## Calculated electron–phonon coupling constant and electron mean free path at 300 K of crystals of two elements

Unnamed-code calculations with PBEsol gave the electron–phonon coupling constant and electron mean free path at 300 K of the 19 crystals of two elements in the table.

| crystal | structure | electron–phonon coupling λ | electron mean free path at 300 K (nm) |
|---|---|---|---|
| TaB | Cmcm | 0.238 | 18.0 |
| RhRu5 | P-6m2 | 0.436 | 7.3 |
| Cu3Au | I4/mmm | 0.143 | 33.0 |
| Nb3Pd | Cmmm | 0.591 | 5.0 |
| TaSi2 | P6_422 | 0.382 | 7.6 |
| NbRe | Cmme | 1.624 | 3.3 |
| Ti2C | CdI2 type | 0.245 | 7.2 |
| CuRu3 | P4/mmm | 0.735 | 3.1 |
| ScCu2 | I4/mmm | 0.210 | 12.1 |
| In2Ir | P4/mmm | 0.226 | 16.4 |
| MoGe | P2_13 | 0.874 | 1.7 |
| Al5W | R-3c | 0.274 | 12.1 |
| ScH2 | fluorite | 0.246 | 11.6 |
| CuPd3 | I4/mmm | 0.346 | 9.9 |
| Hf2Ni | I4/mcm | 0.587 | 2.2 |
| AlCu7 | Fm-3m | 0.173 | 24.3 |
| Al5Cu | I4/mcm | 0.403 | 11.0 |
| V2Ga | I4/mmm | 0.385 | 3.7 |
| NbMo3 | Cmmm | 0.287 | 16.5 |

The largest electron–phonon coupling constant belongs to NbRe, at 1.624, and the smallest electron–phonon coupling constant to Cu3Au, at 0.143. Crystals with a longer electron mean free path at 300 K tend to have a smaller electron–phonon coupling constant. An exception: Al5Cu has a longer electron mean free path at 300 K than Ti2C (11.0 nm against 7.2 nm), yet its electron–phonon coupling constant is larger (0.403 against 0.245). Crystals that contain niobium (3 in the table) average 0.834 in electron–phonon coupling constant, while the others average 0.369.